**Computed band gaps of selected crystals of space group P1**

For 6 crystals of space group P1, the band gaps were calculated with the unnamed plane-wave code at the LDA level and are given in the table. The mean atomic mass is not a result of the calculations. It follows directly from the chemical formula.

\begin{tabular}{lrr}
\hline
crystal & band gap (eV) & mean atomic mass (u) \\
\hline
GaAlN2 & 3.2 & 31 \\
Ta & 0.0 & 181 \\
ScAl3N4 & 3.3 & 23 \\
NbON & 1.5 & 41 \\
H & 8.4 & 1 \\
AlN & 4.3 & 20 \\
\hline
\end{tabular}

The band gap ranges from 0.0 eV for Ta to 8.4 eV for H. Ranked by band gap, the crystals stand in precisely the reverse order of their ranking by mean atomic mass.